Every value in the table below is a calculated one: the unnamed code was used with r2SCAN+D3(BJ) to obtain the minimum optical phonon frequency, maximum zone-centre phonon frequency without LO shift and volume per atom of 12 crystals of space group P-1.

\begin{tabular}{lrrr}
\hline
crystal & min. optical phonon at Γ (cm⁻¹) & max. phonon at Γ, no LO shift (cm⁻¹) & volume per atom (Å³) \\
\hline
C4S3Br4 & 22 & 1409.5 & 22.861 \\
C4S3Cl4 & 40 & 1423.8 & 20.727 \\
C4S3F4 & 37 & 1531.2 & 15.785 \\
H13C14S2N2 & 33 & 3111.5 & 10.148 \\
As2H2C9S2Cl2 & 30 & 3182.7 & 15.930 \\
H15C14SO & 37 & 3192.9 & 9.249 \\
H4C8N & 52 & 3207.1 & 10.096 \\
H5C9SClO & 57 & 3213.3 & 10.976 \\
H2C6S2I2O & 35 & 3225.5 & 16.854 \\
H10C15O2 & 37 & 3230.7 & 9.220 \\
PH13C16O2 & 44 & 3236.2 & 9.393 \\
H5C5N3O & 54 & 3589.0 & 9.277 \\
\hline
\end{tabular}

Of all the crystals in the table, C4S3Br4 has the largest volume per atom, at 22.861 Å³, and H10C15O2 the smallest volume per atom, at 9.220 Å³. Crystals with a higher maximum zone-centre phonon frequency without LO shift tend to have a smaller volume per atom, although the trend is not strict. Look at H2C6S2I2O and H13C14S2N2 to see that the rule is not strict: H2C6S2I2O has a higher maximum zone-centre phonon frequency without LO shift (3225.5 cm⁻¹ against 3111.5 cm⁻¹), but a larger volume per atom (16.854 Å³ against 10.148 Å³). H5C9SClO and H15C14SO likewise do not follow this pattern. With 3213.3 cm⁻¹, H5C9SClO has a higher maximum zone-centre phonon frequency without LO shift than H15C14SO, which has 3192.9 cm⁻¹, but the volume per atom of H5C9SClO (10.976 Å³) is larger than that of H15C14SO (9.249 Å³). Averaged over the 9 crystals that contain hydrogen, the volume per atom is 11.238 Å³. For the remaining crystals the average is 19.791 Å³.